The table below lists the maximum gap near the Fermi level, maximum shift of a host atom and outward shift of the neighbours of 17 point defects in crystals that contain magnesium, all of which I calculated with PBEsol in VASP.

```
crystal     crystal structure                                                                              defect  max. gap near the Fermi level (eV)  max. shift of a host atom (Å)  mean outward shift of neighbours (Å)
MgZnS2                  P-4m2                S vacancy, +1.5% biaxial strain in the (001) plane, cell of 31 atoms                               1.972                           0.54                                 -0.19
ScAlMgO4                  R3m                                                 Al-on-Sc antisite, cell of 28 atoms                               3.593                           0.15                                 -0.13
MgAlGaO4                 Imma                                                 Al-on-Mg antisite, cell of 28 atoms                               3.656                           0.14                                 -0.13
Mg4SiGeO8                P3m1                                           O vacancy (site 2 of 4), cell of 27 atoms                               2.141                           0.17                                 -0.12
MgZn3O4                  P3m1                                           O vacancy (site 4 of 8), cell of 47 atoms                               0.551                           0.31                                 -0.09
MgZn3CdSe5               Imm2                                          Se vacancy (site 5 of 5), cell of 29 atoms                               1.379                           0.79                                 -0.05
Mg2ZnO3                  Immm  O vacancy (site 2 of 2), +1.5% biaxial strain in the (001) plane, cell of 29 atoms                               2.393                           0.33                                 -0.04
Sr2MgH6                 P-3m1                                                         H vacancy, cell of 26 atoms                               1.407                           0.09                                 -0.03
KMgBi                  P4/nmm                                                         K vacancy, cell of 23 atoms                               0.559                           0.11                                 -0.03
Mg4ZnO5                  C2/m                                 O vacancy (next to 5 Mg and 1 Zn), cell of 29 atoms                               2.751                           0.43                                 -0.02
MgZnO2                  P-4m2                                                 Mg-on-Zn antisite, cell of 32 atoms                               2.043                           0.02                                 -0.01
MgScGaO4                 Imma                           O vacancy (next to 2 Ga, 1 Mg and 1 Sc), cell of 27 atoms                               2.292                           0.68                                 -0.01
MgGeO3                   Cmcm                                           O vacancy (4-fold site), cell of 29 atoms                               2.081                           0.35                                  0.00
MgPbO2                 P4/nmm                                                 Pb-on-Mg antisite, cell of 32 atoms                               1.829                           0.47                                  0.06
Mg5ZnS6                  Cmmm                                          Mg vacancy (site 3 of 3), cell of 23 atoms                               1.891                           0.26                                  0.07
Mg2GeSnO6                  R3                                                 Sn-on-Ge antisite, cell of 40 atoms                               3.152                           0.16                                  0.12
Mg3CdF8                  Cmmm                                          F vacancy (next to 3 Mg), cell of 23 atoms                               4.341                           0.29                                  0.26
```

As far as this table shows, the outward shift of the neighbours does not follow the maximum gap near the Fermi level in any obvious way.